The table lists the band gap and mean nearest-neighbour distance of 19 single layers, all calculated with AM05 in SIESTA.

| crystal | band gap (eV) | mean nearest-neighbour distance (Å) |
|---|---|---|
| Nb4SiSe4 | 0.00 | 2.5898 |
| TaSnSe4 | 0.00 | 2.6191 |
| Pt3Te2Se4 | 0.00 | 2.5832 |
| HfMoTe2Se2 | 0.00 | 2.6431 |
| ReTe2 | 0.00 | 2.7025 |
| ZrHfTaS6 | 0.00 | 2.4891 |
| GeBiSbS4 | 0.00 | 2.6861 |
| HfSnTe2Se2 | 0.00 | 2.7396 |
| Zr2HfSnTe8 | 0.00 | 2.8892 |
| ZrSnSe4 | 0.00 | 2.7080 |
| Zr2HfMoTe8 | 0.00 | 2.8231 |
| Nb4SiS4 | 0.00 | 2.4956 |
| HfNbTe2Se2 | 0.00 | 2.6850 |
| TaSe2 | 0.00 | 2.6045 |
| Ga2BiSbTe6 | 0.74 | 2.7772 |
| ZnCd3I8 | 2.45 | 2.9277 |
| ZnCd3Br8 | 3.63 | 2.7143 |
| ZnCd3F8 | 4.02 | 2.1657 |
| ZnCd3Cl8 | 4.30 | 2.5646 |

Knowing the band gap of a crystal here says little about its mean nearest-neighbour distance. At the top of the mean nearest-neighbour distance range stands ZnCd3I8 with 2.9277 Å. At the bottom stands ZnCd3F8 with 2.1657 Å.